Crystals that contain selenium and their net spin moments per atom

For 7 crystals that contain selenium we ran HSE06 calculations in the unnamed plane-wave code. The table shows the resulting net spin moments per atom. Before running these calculations, we relaxed all structures with PBE. The mean atomic mass column is not computed by the method. It is fixed by the formula of each crystal.

```
crystal      structure  mean atomic mass (u)  net moment per atom (μB)
MgMnSe2          Fd-3m                    59                     0.000
Na3LiFe4Se8         P1                    58                     0.000
MnSe              R-3m                    67                     0.000
NbVSe4            Pmma                    77                     0.333
NiCu2Se3         P-6m2                    70                     0.254
CuSeO4            Cmcm                    34                     0.167
VWSe4             Cmmm                    92                     0.309
```

On the whole, a larger net spin moment per atom goes with a higher mean atomic mass in this table. Expect some exceptions. The tendency does not hold for CuSeO4 and MgMnSe2. The net spin moment per atom of CuSeO4 is 0.167 μB and that of MgMnSe2 is 0.000 μB, but the mean atomic mass of CuSeO4 (34 u) is lower than that of MgMnSe2 (59 u).